We report the band gap and effective electron mass of 8 crystals that contain indium. The values were obtained from revPBE calculations in GPAW. Before these calculations, the structures were relaxed with PBEsol, which is a different method. The mean atomic mass in the table is not a result of the calculations. It follows directly from the chemical formula.

| crystal | structure | band gap (eV) | electron mass (mₑ) | mean atomic mass (u) |
|---|---|---|---|---|
| Al4GaIn7N12 | P3m1 | 0.53 | 0.089 | 48 |
| AlInCu2Te4 | I-4 | 0.68 | 0.079 | 97 |
| AlGa4InN6 | P3m1 | 1.11 | 0.173 | 42 |
| ScInN2 | Pmmm | 1.24 | 0.334 | 47 |
| ScAlGaInS6 | Cm | 1.51 | 0.635 | 45 |
| Al4GaInN6 | Cm | 2.40 | 0.254 | 31 |
| AlInO3 | R3c | 2.55 | 0.294 | 38 |
| Sc2Al4GaInO12 | P1 | 3.73 | 0.395 | 29 |

Across the table, the band gap spans from 0.53 eV for Al4GaIn7N12 up to 3.73 eV for Sc2Al4GaInO12. In most cases, the crystals with the larger band gap have the lower mean atomic mass. AlInCu2Te4 and Al4GaIn7N12 run against this tendency. AlInCu2Te4 has the larger band gap of the two (0.68 eV against 0.53 eV), yet its mean atomic mass is higher (97 u against 48 u).